**Films with (001) faces: density of states near the Fermi level and work function**

Here you will find 19 films with (001) faces, each with its density of states near the Fermi level and work function as calculated in VASP at the PBEsol level. The structures used here come from an earlier relaxation with PBE.

```json
[
  {"crystal": "Sr2VO4(001)", "crystal structure": "I4/mmm", "film": "6.4 Å", "DOS within 0.2 eV of the Fermi level (states/eV per atom)": 0.410, "work function (eV)": 1.901},
  {"crystal": "ZrHfN2(001)", "crystal structure": "I4_1/amd", "film": "9.1 Å", "DOS within 0.2 eV of the Fermi level (states/eV per atom)": 0.404, "work function (eV)": 2.190},
  {"crystal": "HfN(001)", "crystal structure": "rock salt", "film": "9.1 Å", "DOS within 0.2 eV of the Fermi level (states/eV per atom)": 0.473, "work function (eV)": 2.306},
  {"crystal": "LaSe(001)", "crystal structure": "rock salt", "film": "9.2 Å", "DOS within 0.2 eV of the Fermi level (states/eV per atom)": 0.522, "work function (eV)": 2.427},
  {"crystal": "Hf2TaC3(001)", "crystal structure": "I4/mmm", "film": "20.6 Å", "DOS within 0.2 eV of the Fermi level (states/eV per atom)": 0.208, "work function (eV)": 3.551},
  {"crystal": "NbW(001)", "crystal structure": "P2_1/m", "film": "21.2 Å", "DOS within 0.2 eV of the Fermi level (states/eV per atom)": 0.759, "work function (eV)": 3.778},
  {"crystal": "ZrTe(001)", "crystal structure": "Pnma", "film": "14.1 Å", "DOS within 0.2 eV of the Fermi level (states/eV per atom)": 0.818, "work function (eV)": 3.836},
  {"crystal": "Al2Ni(001)", "crystal structure": "Immm", "film": "12.0 Å", "DOS within 0.2 eV of the Fermi level (states/eV per atom)": 0.523, "work function (eV)": 4.164},
  {"crystal": "HfC(001)", "crystal structure": "–", "film": "12 Å, Hf at the surface", "DOS within 0.2 eV of the Fermi level (states/eV per atom)": 0.149, "work function (eV)": 4.271},
  {"crystal": "VC(001)", "crystal structure": "rock salt", "film": "12.5 Å", "DOS within 0.2 eV of the Fermi level (states/eV per atom)": 0.550, "work function (eV)": 4.349},
  {"crystal": "NiGe(001)", "crystal structure": "Pnma", "film": "8.8 Å", "DOS within 0.2 eV of the Fermi level (states/eV per atom)": 0.507, "work function (eV)": 4.566},
  {"crystal": "TiSi2(001)", "crystal structure": "Cmcm", "film": "9.0 Å", "DOS within 0.2 eV of the Fermi level (states/eV per atom)": 0.367, "work function (eV)": 4.572},
  {"crystal": "Co3NiSi4(001)", "crystal structure": "P2_1", "film": "8.9 Å", "DOS within 0.2 eV of the Fermi level (states/eV per atom)": 0.500, "work function (eV)": 4.746},
  {"crystal": "PtSi(001)", "crystal structure": "Pnma", "film": "15.0 Å", "DOS within 0.2 eV of the Fermi level (states/eV per atom)": 0.363, "work function (eV)": 4.818},
  {"crystal": "Sc3Ag4Au2(001)", "crystal structure": "–", "film": "14 Å, Au at the surface", "DOS within 0.2 eV of the Fermi level (states/eV per atom)": 0.710, "work function (eV)": 4.931},
  {"crystal": "VNi2(001)", "crystal structure": "Immm", "film": "11.4 Å", "DOS within 0.2 eV of the Fermi level (states/eV per atom)": 1.254, "work function (eV)": 4.944},
  {"crystal": "LiNiO2(001)", "crystal structure": "I4_1/amd", "film": "6.3 Å", "DOS within 0.2 eV of the Fermi level (states/eV per atom)": 0.579, "work function (eV)": 5.078},
  {"crystal": "Co2MoB4(001)", "crystal structure": "Immm", "film": "6.2 Å", "DOS within 0.2 eV of the Fermi level (states/eV per atom)": 0.645, "work function (eV)": 5.150},
  {"crystal": "NiB(001)", "crystal structure": "Cmcm", "film": "6.0 Å", "DOS within 0.2 eV of the Fermi level (states/eV per atom)": 0.362, "work function (eV)": 5.222}
]
```

The work function ranges from 1.901 eV for Sr2VO4(001) up to 5.222 eV for NiB(001). In this table, the work function and the density of states near the Fermi level show no clear relation. On average, the work function comes to 3.079 eV for the 4 crystals that contain hafnium and to 4.299 eV for the remaining ones. With a work function of 4.931 eV, Sc3Ag4Au2(001) is very close to VNi2(001) at 4.944 eV. In density of states near the Fermi level, however, the two are well apart, at 0.710 states/eV per atom and 1.254 states/eV per atom.